Calculations with PBE in Quantum ESPRESSO 7.5 supplied the volume per atom, density and formation energy shown below for 14 crystals of space group P-4m2.

```
crystal      volume per atom (Å³)  density (g/cm³)  formation energy (eV/atom)
TiSiGe2                    23.694             3.88                       0.350
Ta2AgSb3                   21.183            10.91                       0.065
Sc2Cu3Ru3C2                13.116             7.70                      −0.083
LiTlSnP2                   27.469             4.74                      −0.112
Mn3Ga2Fe3C2                10.922             7.54                      −0.120
GaInN2                     13.830             6.38                      −0.128
GaInSb2                    33.264             5.34                      −0.129
Na2InAuP2                  21.762             5.34                      −0.233
TiNbAl2Co4                 12.877             6.94                      −0.294
TiFeNi3Pt3                 13.377            13.42                      −0.463
KNa3Te2                    36.268             2.77                      −0.929
Zr2HfTiSe8                 23.562             6.11                      −0.981
NbInO4                     11.592             6.49                      −2.082
ZrHfO4                     11.439             8.07                      −3.434
```

The density and the volume per atom broadly move in opposite directions: where the former is higher, the latter is usually smaller. Compared with NbInO4, Ta2AgSb3 has the higher density (10.91 g/cm³ against 6.49 g/cm³) and yet the larger volume per atom (21.183 Å³ against 11.592 Å³). Density equals mean atomic mass divided by volume per atom. For Ta2AgSb3 the mean atomic mass is 139.2 u, against 45.3 u for NbInO4, and this is enough to make Ta2AgSb3 the denser crystal even though its volume per atom is larger. A further exception is found in TiFeNi3Pt3 and Mn3Ga2Fe3C2. Although the density of TiFeNi3Pt3 is higher, at 13.42 g/cm³ compared with 7.54 g/cm³, its volume per atom (13.377 Å³) is larger than that of Mn3Ga2Fe3C2 (10.922 Å³). The greater density of TiFeNi3Pt3 compared with Mn3Ga2Fe3C2, despite its larger volume per atom, follows from its higher mean atomic mass: 108.1 u as opposed to 49.6 u. Since density is mean atomic mass over volume per atom, the heavier atoms more than offset the extra volume.

Volumes calculated with PBE are usually a little larger than measured ones, which makes the densities slightly too low. Such calculations leave open whether each of these crystals can be made, and some of them exist only on paper.